Using SIESTA with PW91, we computed the minimum direct gap and effective hole mass of 7 crystals that contain zinc, and the table reports the results. The calculations start from structures that had been relaxed with PBEsol. The mean atomic mass in the table is not a result of the calculations but follows directly from the formula.

```
crystal      structure  minimum direct gap (eV)  mean atomic mass (u)  hole mass (mₑ)
Ca4ZnO5           R-3m                    3.518                 30.57             1.0
MgZnCd2S4         P3m1                    1.729                 55.34             0.5
Mg4ZnO5         I4/mmm                    3.707                 24.26             0.8
ScZnInO4           R3m                    2.001                 41.31             0.8
Mg4ZnO5           R-3m                    3.548                 24.26             1.2
Mg2Zn3Se2S3        R3m                    2.145                 49.89             0.4
Lu2ZnS4         spinel                    0.496                 77.65             0.4
```

Crystals with a higher mean atomic mass tend to have a smaller effective hole mass, although the trend is not strict. Compared with Mg4ZnO5 (I4/mmm), Ca4ZnO5 has a higher mean atomic mass (30.57 u versus 24.26 u) but an effective hole mass that is larger (1.0 mₑ versus 0.8 mₑ), contrary to the general tendency. Averaged over the 3 crystals that contain sulfur, the effective hole mass is 0.4 mₑ. For the remaining crystals, the average is 0.9 mₑ. Whether each of these crystals can actually be made is not shown by such calculations. Some of them are known only on paper.